**Films that contain selenium: minimum direct gap, electron affinity and ionisation energy**

This exercise uses 11 films that contain selenium. Their minimum direct gap, electron affinity and ionisation energy come from calculations with HISS in the unnamed plane-wave code. Structure relaxation was done earlier, with HSE06.

```json
[
  {"crystal": "Ba2HfSe4(100)", "crystal structure": "I4/mmm", "film": "7.7 Å", "minimum direct gap (eV)": 2.1, "electron affinity (eV)": 3.025, "ionisation energy (eV)": 4.906},
  {"crystal": "Pb7Se2S5(010)", "crystal structure": "C2/m", "film": "8.5 Å", "minimum direct gap (eV)": 1.2, "electron affinity (eV)": 3.707, "ionisation energy (eV)": 4.921},
  {"crystal": "ZnInAsSe(11-20)", "crystal structure": "R3m", "film": "16.7 Å", "minimum direct gap (eV)": 1.8, "electron affinity (eV)": 3.956, "ionisation energy (eV)": 5.802},
  {"crystal": "InHgPSe(11-20)", "crystal structure": "R3m", "film": "8.4 Å", "minimum direct gap (eV)": 2.0, "electron affinity (eV)": 4.112, "ionisation energy (eV)": 6.108},
  {"crystal": "CuBSe2(110)", "crystal structure": "I-42d", "film": "9.3 Å", "minimum direct gap (eV)": 2.7, "electron affinity (eV)": 3.571, "ionisation energy (eV)": 6.178},
  {"crystal": "Ag2SiSe3(100)", "crystal structure": "Cmc2_1", "film": "6.0 Å", "minimum direct gap (eV)": 3.0, "electron affinity (eV)": 3.433, "ionisation energy (eV)": 6.328},
  {"crystal": "Zn3Hg2Se5(100)", "crystal structure": "Imm2", "film": "8.2 Å", "minimum direct gap (eV)": 2.4, "electron affinity (eV)": 4.041, "ionisation energy (eV)": 6.429},
  {"crystal": "CdHg2Se2S(100)", "crystal structure": "Cmc2_1", "film": "12.8 Å", "minimum direct gap (eV)": 1.9, "electron affinity (eV)": 4.613, "ionisation energy (eV)": 6.471},
  {"crystal": "ZnSe(11-20)", "crystal structure": "R3m", "film": "6.0 Å", "minimum direct gap (eV)": 3.5, "electron affinity (eV)": 3.225, "ionisation energy (eV)": 6.731},
  {"crystal": "Zn2Cd2SeS3(11-20)", "crystal structure": "R3m", "film": "8.0 Å", "minimum direct gap (eV)": 3.2, "electron affinity (eV)": 3.660, "ionisation energy (eV)": 6.883},
  {"crystal": "Ag2SeO4(001)", "crystal structure": "Fddd", "film": "15.7 Å", "minimum direct gap (eV)": 3.4, "electron affinity (eV)": 4.594, "ionisation energy (eV)": 7.992}
]
```

Ag2SeO4(001) has the highest ionisation energy in the table, 7.992 eV. The lowest ionisation energy belongs to Ba2HfSe4(100), with 4.906 eV. There is a trend. A larger minimum direct gap tends to go with a higher ionisation energy. CuBSe2(110) has a larger minimum direct gap than CdHg2Se2S(100) (2.7 eV against 1.9 eV). Yet its ionisation energy is lower: 6.178 eV against 6.471 eV.